Work function and surface energy for a set of films that contain indium

For this exercise we computed the work function and surface energy of 9 films that contain indium with PBEsol, using the unnamed code, and collected the results in the following table.

| crystal | crystal structure | film | work function (eV) | surface energy (J/m²) |
|---|---|---|---|---|
| In2Ag(100) | I4/mcm | 10.2 Å | 3.9 | 0.8 |
| LiIn2Ru(110) | Heusler | 6.8 Å | 4.3 | 1.1 |
| Hf2In5(100) | P4/mbm | 5.1 Å | 4.2 | 1.1 |
| In3SbTe2(100) | Immm | 4.3 Å | 4.4 | 0.4 |
| GaInP2(11-20) | R-3m | 5.6 Å | 4.7 | 0.9 |
| CrIn2TeO8(010) | Cmmm | 6.9 Å | 6.2 | 0.5 |
| Ti2InNi2(100) | P4_2/mnm | 13.7 Å | 3.9 | 2.2 |
| MnInCu4(10-10) | P6_3mc | 4.2 Å | 4.3 | 1.5 |
| Lu3InN4(010) | C2/m | 5.0 Å | 3.5 | 2.6 |

The work function is largest for CrIn2TeO8(010), at 6.2 eV, and smallest for Lu3InN4(010), at 3.5 eV. Crystals with a higher surface energy tend to have a smaller work function. Contrary to this tendency, MnInCu4(10-10) has a higher surface energy than In2Ag(100) (1.5 J/m² against 0.8 J/m²), while its work function is larger (4.3 eV against 3.9 eV).